This table gives the maximum zone-centre phonon frequency without LO shift and formation energy of 6 crystals of space group I4mm as calculated with PBEsol in the unnamed code. The mean atomic mass is given for reference and is obtained from the formula alone.

```
crystal,"max. phonon at Γ, no LO shift (cm⁻¹)",mean atomic mass (u),formation energy (eV/atom)
TiTaMo,241,108.26,-0.08
SrAuGe3,220,100.50,-0.46
ZrTiMoN3,616,46.18,-1.35
K2SiI5Br,323,91.19,-1.02
KNa2AgO2,533,37.49,-1.00
CeGaNi2As,258,80.43,-0.71
```

Crystals with a higher maximum zone-centre phonon frequency without LO shift tend to have a lower formation energy. TiTaMo and SrAuGe3 go against this tendency: TiTaMo has the higher maximum zone-centre phonon frequency without LO shift (241 cm⁻¹ against 220 cm⁻¹), yet its formation energy is higher, −0.08 eV/atom against −0.46 eV/atom. The highest formation energy in this set belongs to TiTaMo (−0.08 eV/atom) and the lowest to ZrTiMoN3 (−1.35 eV/atom).